### Formation energy and volume per atom for a set of crystals of space group C2/m that contain fluorine

The formation energy and volume per atom given below were computed for 8 crystals of space group C2/m that contain fluorine at the PBE+U level, with VASP 6.6.1 used for all runs.

| crystal | formation energy (eV/atom) | volume per atom (Å³) |
|---|---|---|
| K2V2O3F2 | −2.54 | 18.81 |
| Rb2Ni2O3F2 | −1.67 | 18.44 |
| K2Fe3SnF12 | −2.77 | 17.43 |
| Na2V2O3F2 | −2.47 | 16.20 |
| RbMnCoF6 | −2.75 | 16.11 |
| K2CrF5 | −3.13 | 15.88 |
| Ba2Mg2NiF10 | −3.70 | 13.75 |
| Ti4Ni2O9F2 | −2.94 | 13.61 |

The smallest volume per atom is obtained for Ti4Ni2O9F2 (13.61 Å³) and the largest volume per atom for K2V2O3F2 (18.81 Å³). On the whole, volume per atom increases along with formation energy: where the formation energy is higher, the volume per atom is usually larger too.

A counterexample is given by Rb2Ni2O3F2 and K2V2O3F2. Although Rb2Ni2O3F2 has the higher formation energy (−1.67 eV/atom against −2.54 eV/atom), a smaller volume per atom is obtained for it (18.44 Å³ against 18.81 Å³). When only the 3 crystals that contain potassium are considered, the mean volume per atom is 17.37 Å³. The rest average 15.62 Å³. Not all of these crystals are necessarily accessible in practice. Such calculations cannot show this, and some of the structures are hypothetical.